# Calculated longitudinal speed of sound, bulk modulus, mean nearest-neighbour distance and Debye temperature of crystals that contain hafnium

The table below collects the calculated longitudinal speed of sound, bulk modulus, mean nearest-neighbour distance and Debye temperature of 11 crystals that contain hafnium, obtained with PET-MAD-S 1.6 in UPET 0.3.1. As with any calculations of this type, they do not establish that all of these crystals can be made, and some exist only on paper.

```
crystal                longitudinal speed of sound (km/s)  bulk modulus (GPa)  mean nearest-neighbour distance (Å)  elastic Debye temperature (K)
HfNbN2 (Pmm2)                                        6.90              262.54                                2.257                          617.6
ZrHfCN (Pm)                                          6.53              210.35                                2.281                          570.3
Zr2HfW3N6 (P3)                                       6.45              283.51                                2.104                          530.3
Hf2WCN2 (P3m1)                                       6.03              273.69                                2.234                          523.4
Hf2Ta2NbC5 (Imm2)                                    6.05              245.19                                2.243                          519.3
HfTa2NbC4 (R3m)                                      6.08              250.32                                2.244                          518.2
ZrHfNbN3 (P3m1)                                      6.20              221.81                                2.238                          501.5
YHfC2 (R-3m)                                         5.81              144.87                                2.386                          479.4
HfWN (Cm)                                            5.21              263.89                                2.119                          386.0
Hf3Rh3SiGe2 (P-6)                                    4.80              159.79                                2.562                          349.4
HfPdSn (half-Heusler)                                4.39              123.64                                2.735                          288.8
```

- A higher bulk modulus is, for the most part, accompanied by a smaller mean nearest-neighbour distance.
- For HfNbN2, the bulk modulus of 262.54 GPa exceeds the 221.81 GPa of ZrHfNbN3, yet its mean nearest-neighbour distance is larger, 2.257 Å against 2.238 Å, contrary to the trend.
- Across the table, the mean nearest-neighbour distance is largest for HfPdSn (2.735 Å) and smallest for Zr2HfW3N6 (2.104 Å).